We used VASP with PBEsol to calculate the electron affinity, band gap and ionisation energy of 16 films that contain germanium. The table shows the values.

\begin{tabular}{lrrrrr}
\hline
crystal & crystal structure & film & electron affinity (eV) & band gap (eV) & ionisation energy (eV) \\
\hline
Si2Ge3Sn(11-20) & P3m1 & 4.0 Å, H-capped & 3.00 & 2.0 & 4.955 \\
CdGeP2(11-20) & R3m & 4.0 Å & 4.38 & 1.3 & 5.641 \\
Si2GeSnC2(100) & I-4m2 & 3.5 Å & 3.62 & 0.2 & 3.830 \\
Mg2Ge(111) & – & 11 Å, Mg at the surface & 2.88 & 0.5 & 3.356 \\
GeTe(100) & – & 12 Å, Ge at the surface & 3.80 & 0.5 & 4.248 \\
SiGe4(100) & C2/m & 11.5 Å, H-capped & 3.66 & 0.9 & 4.548 \\
SiGe(10-10) & wurtzite & 10.1 Å, H-capped & 3.63 & 0.7 & 4.361 \\
Si3GeC2(100) & Imm2 & 6.2 Å & 4.79 & 0.4 & 5.180 \\
Si3Ge(110) & Cmcm & 19.0 Å, H-capped & 3.94 & 0.6 & 4.569 \\
SiGeSn(100) & Imm2 & 8.3 Å, H-capped & 3.74 & 0.7 & 4.427 \\
Ge2TeSe(11-20) & R3m & 10.1 Å & 4.26 & 0.5 & 4.807 \\
SiGe2Sn(110) & I-42d & 10.3 Å, H-capped & 3.61 & 0.9 & 4.458 \\
CdCu2GeSe4(100) & I-42m & 11.5 Å & 4.88 & 0.8 & 5.634 \\
CaGeN2(110) & I-42d & 5.7 Å & 2.64 & 1.7 & 4.391 \\
ZrGeO4(100) & Cmmm & 6.5 Å & 6.23 & 1.7 & 7.960 \\
Ti2GeSnO8(010) & Immm & 9.8 Å & 6.45 & 1.0 & 7.471 \\
\hline
\end{tabular}

The electron affinity and the ionisation energy tend to rise together. Compare GeTe(100) and Si2Ge3Sn(11-20). The electron affinity is 3.80 eV for GeTe(100) and 3.00 eV for Si2Ge3Sn(11-20). The ionisation energy of GeTe(100), 4.248 eV, is nevertheless lower than that of Si2Ge3Sn(11-20), 4.955 eV. At 6.45 eV, the electron affinity of Ti2GeSnO8(010) is the largest in the set. The electron affinity of CaGeN2(110) is the smallest, at 2.64 eV.